## Results for crystals that contain carbon: bulk modulus, Young's modulus and maximum zone-centre phonon frequency without LO shift

Below are the calculated bulk modulus, Young's modulus and maximum zone-centre phonon frequency without LO shift of 16 crystals that contain carbon. The calculations used PET-OMat-S as implemented in UPET 0.3.1.

```
crystal    structure  bulk modulus (GPa)  Young's modulus (GPa)  max. phonon at Γ, no LO shift (cm⁻¹)
Ta2MoC3         C2/m                 316                  457.3                                 690.3
TaC        rock salt                 323                  452.4                                 517.7
TaNbVC3         Imm2                 286                  432.0                                 677.8
Ta2WMo3C6         Cm                 302                  425.4                                 678.7
Nb3CN2          Amm2                 272                  375.8                                 699.9
Mo3Si3C5          Cm                 200                  260.6                                 826.2
SnC           P6_3mc                 120                  214.3                                 639.0
Co3C            R-3c                 213                  210.2                                 638.1
YIrC2           Amm2                 170                  194.5                                1303.2
Mn6AlAgC2     P4/mmm                 140                  188.6                                 669.6
HfTa2SiC2       P3m1                 206                  163.9                                 628.9
Zr4ZnAlC2      P-6m2                 108                  161.3                                 557.1
Ga2CS            R3m                  81                  130.0                                 598.6
SrHfC4          C2/m                 105                  113.0                                1589.3
NbSi2Ge2C       Imm2                 100                   96.6                                 784.2
Ge7Sn8C        F-43m                  49                   68.4                                 405.5
```

There is a general tendency for a higher bulk modulus to go with a higher Young's modulus. A departure from this pattern is seen for HfTa2SiC2 and SnC. Their bulk moduli are 206 GPa and 120 GPa, so HfTa2SiC2 has the higher bulk modulus, but the Young's moduli are 163.9 GPa and 214.3 GPa, so the Young's modulus of HfTa2SiC2 is lower.

Calculations of this kind do not show whether all of these crystals can be made, and some of them exist only on paper.